Table of transverse speed of sound and elastic constant C33 for crystals that contain tellurium

Recorded below are the transverse speed of sound and elastic constant C33 of 12 crystals that contain tellurium. Every value was calculated with PET-OMAD-S+D3(BJ) using UPET.

```
crystal             transverse speed of sound (km/s)  C33 (GPa)
Mg5Te3Se2 (I-4m2)                              1.687      51.03
In4GeBi2Te (I-42m)                             1.410      52.42
Mg3Te2Se (P3m1)                                1.574      58.27
AsPTe2Se (R3m)                                 2.004      67.06
Mg3Te2S (P3m1)                                 1.827      68.99
Zn5Te3Se2 (I-4m2)                              2.062      78.08
Cd5Te2Se2S (R3m)                               1.519      82.83
Cd6TeSe3S2 (P3m1)                              1.568      86.13
MgZn5Te3S3 (P3m1)                              2.202     108.57
Zn3Te2S (P3m1)                                 2.150     111.79
Mg5TeSe4 (I4/m)                                3.076     135.86
GaBiTeO6 (P312)                                2.943     169.12
```

Of the crystals in the table, Mg5TeSe4 has the highest transverse speed of sound, at 3.076 km/s, and In4GeBi2Te the lowest, at 1.410 km/s. The transverse speed of sound and the elastic constant C33 broadly go together: crystals whose transverse speed of sound is higher mostly have a higher elastic constant C33. An exception is AsPTe2Se: its transverse speed of sound is higher than that of Cd6TeSe3S2 (2.004 km/s against 1.568 km/s), yet its elastic constant C33 is lower (67.06 GPa against 86.13 GPa).